### Crystals that contain titanium: densities of states near the Fermi level

Listed here are 6 crystals that contain titanium with their densities of states near the Fermi level. The values come from calculations with PW91, run in SIESTA. The geometries used here come from an earlier relaxation with PBE. Mean atomic masses in the table come directly from the formulas, not from the calculations.

| crystal | structure | mean atomic mass (u) | DOS within 0.2 eV of the Fermi level (states/eV per atom) |
|---|---|---|---|
| BaHfTi2O6 | R32 | 50.75 | 0.348 |
| Hf4TiCN4 | R3m | 82.99 | 0.300 |
| TiVO4 | Cmmm | 27.13 | 0.494 |
| La2TiFeO6 | P4/mmm | 47.75 | 0.304 |
| ZrTi3NbN5 | I4mm | 39.78 | 0.407 |
| Zr2Ti2NbN5 | C2/m | 44.11 | 0.398 |

- A higher mean atomic mass goes, on the whole, with a lower density of states near the Fermi level.
- Compared with La2TiFeO6, BaHfTi2O6 has a higher mean atomic mass, 50.75 u against 47.75 u. Even so, its density of states near the Fermi level of 0.348 states/eV per atom is higher than that of La2TiFeO6, 0.304 states/eV per atom.
- Between Hf4TiCN4, at 0.300 states/eV per atom, and TiVO4, at 0.494 states/eV per atom, lie all other densities of states near the Fermi level of the table.